## Calculated effective hole mass, mean nearest-neighbour distance and band gap of crystals that contain zinc

The table below gathers 13 crystals that contain zinc and gives their effective hole mass, mean nearest-neighbour distance and band gap, all calculated with PBEsol in GPAW.

| crystal | structure | hole mass (mₑ) | mean nearest-neighbour distance (Å) | band gap (eV) |
|---|---|---|---|---|
| ZnTe | P6_422 | 0.1 | 2.6586 | 0.480 |
| Zn4HgTe5 | I-4 | 0.1 | 2.6426 | 0.831 |
| Na6ZnS4 | P6_3mc | 0.7 | 2.5771 | 2.128 |
| ZnIn2Se4 | Ama2 | 0.2 | 2.5147 | 0.716 |
| Zn3Al3Sb2AsSe3 | Cm | 0.2 | 2.4732 | 0.482 |
| Zn4Te2SeS | P1 | 0.2 | 2.4424 | 0.928 |
| Mg2ZnCdS4 | Cm | 0.5 | 2.3921 | 2.036 |
| Mg3ZnCd4O8 | P1 | 0.5 | 2.0252 | 0.706 |
| Mg2ZnCdO4 | Pm | 1.0 | 1.9907 | 1.410 |
| CaZn3O4 | P3m1 | 1.2 | 1.9898 | 1.026 |
| MgZnO2 | P6_3mc | 0.7 | 1.9723 | 1.629 |
| TiZn2GeO6 | R3 | 3.1 | 1.9060 | 2.546 |
| MgZnSi2N4 | Pc | 1.1 | 1.8246 | 3.487 |

Of all the crystals listed, ZnTe has the largest mean nearest-neighbour distance, namely 2.6586 Å, and MgZnSi2N4 the smallest, namely 1.8246 Å. As a rule, crystals with a larger mean nearest-neighbour distance here have a smaller effective hole mass, though the pattern is not without exceptions. The trend does not always hold. Na6ZnS4 has a larger mean nearest-neighbour distance than Zn4Te2SeS (2.5771 Å against 2.4424 Å), yet its effective hole mass is larger: 0.7 mₑ compared with 0.2 mₑ.

With PBEsol, calculated band gaps tend to come out smaller than those found in measurements. Calculations of this kind cannot tell whether all of these crystals can actually be made, and some of them exist only on paper.